# The formation energy and minimum direct gap of crystals of space group P6_3/mmc that contain oxygen

The table summarizes PBE results from ABINIT for the formation energy and minimum direct gap of 10 crystals of space group P6_3/mmc that contain oxygen. Unlike the other columns, the mean atomic mass comes from the formula alone rather than from the calculations.

| crystal | formation energy (eV/atom) | minimum direct gap (eV) | mean atomic mass (u) |
|---|---|---|---|
| YAlO3 | -3.208 | 3.908 | 32.8 |
| AlInO3 | -2.215 | 2.465 | 38.0 |
| GaInO3 | -1.667 | 1.539 | 46.5 |
| ScInO3 | -2.458 | 2.222 | 41.6 |
| MgO | -2.635 | 3.297 | 20.2 |
| AlCuO2 | -2.031 | 2.463 | 30.6 |
| LaAlO3 | -3.051 | 3.328 | 42.8 |
| LuGaO3 | -2.658 | 2.588 | 58.5 |
| LaGaO3 | -2.568 | 2.557 | 51.3 |
| YGaO3 | -2.688 | 2.804 | 41.3 |

The formation energy and the minimum direct gap tend to run counter to each other, with a higher formation energy generally accompanied by a smaller minimum direct gap. Still, there are departures from the trend, such as AlInO3 and ScInO3. Here AlInO3 has the higher formation energy, at -2.215 eV/atom against -2.458 eV/atom, while its minimum direct gap is larger, at 2.465 eV against 2.222 eV. Among these crystals, YAlO3 has the largest minimum direct gap at 3.908 eV, while GaInO3 has the smallest at 1.539 eV.